Band gaps of crystals of space group P-3m1

We calculated the band gaps of 8 crystals of space group P-3m1 with vdW-DF-cx, using SIESTA. The table collects the results. Structure relaxation was done separately, with r2SCAN+D3(BJ). The mean atomic mass is read off the formula. It is not an output of the calculations.

| crystal | mean atomic mass (u) | band gap (eV) |
|---|---|---|
| TiP2O6F2 | 22 | 2.4 |
| Hf2Se3S | 104 | 0.6 |
| Sb2Te | 124 | 0.0 |
| TiAs2O6F2 | 30 | 2.3 |
| MoSeS | 69 | 0.3 |
| TiN2O6F2 | 19 | 1.3 |
| TiSb2O6F2 | 39 | 1.5 |
| ZrSnTe4 | 120 | 0.0 |

- The band gap does not change monotonically down the group: TiN2O6F2 1.3 eV, TiP2O6F2 2.4 eV, TiAs2O6F2 2.3 eV, TiSb2O6F2 1.5 eV.
- Crystals with a higher mean atomic mass mostly have a smaller band gap.
- TiAs2O6F2 and TiN2O6F2 go against this. TiAs2O6F2 has the higher mean atomic mass, 30 u to 19 u, while its band gap of 2.3 eV is larger than the 1.3 eV of TiN2O6F2.
- Split the table: 4 crystals contain oxygen. Their mean band gap is 1.9 eV, against 0.2 eV for the rest.